Calculated density and shear modulus for crystals that contain tin

Using CP2K with PBE, the density and shear modulus of 15 crystals that contain tin were calculated, and they are listed in the following table.

\begin{tabular}{lrrr}
\hline
crystal & structure & density (g/cm³) & shear modulus (GPa) \\
\hline
Cs2SnPbCl6 & P4/mmm & 3.58 & 9.91 \\
GeSnPb2 & R3m & 6.81 & 12.32 \\
Ge3Sn2Pb3 & P3m1 & 6.47 & 15.13 \\
SiSn & P-3m1 & 4.37 & 21.97 \\
PtSn2 & fluorite & 10.04 & 24.94 \\
CuPd3Sn2 & Immm & 9.56 & 25.47 \\
SnPb3Te4 & P4/mmm & 7.40 & 26.59 \\
Si3Ge3Sn4 & R3m & 4.64 & 31.27 \\
SnS & rock salt & 4.91 & 31.57 \\
Ge3Sn & P-6m2 & 5.15 & 34.22 \\
Si5Ge6Sn & C2 & 4.13 & 50.55 \\
SnO2 & Pbcn & 6.62 & 75.78 \\
FeRu2Sn & Heusler & 10.16 & 84.88 \\
SnO2 & Pa-3 & 7.07 & 94.10 \\
TiSi2SnO8 & Immm & 4.94 & 127.85 \\
\hline
\end{tabular}

In this table, the density and the shear modulus show no clear relation. With a density of 10.04 g/cm³, PtSn2 is very close to FeRu2Sn (10.16 g/cm³), but its shear modulus of 24.94 GPa differs clearly from the 84.88 GPa of FeRu2Sn. Since PBE usually gives slightly too large volumes, the densities here are likely slightly too low.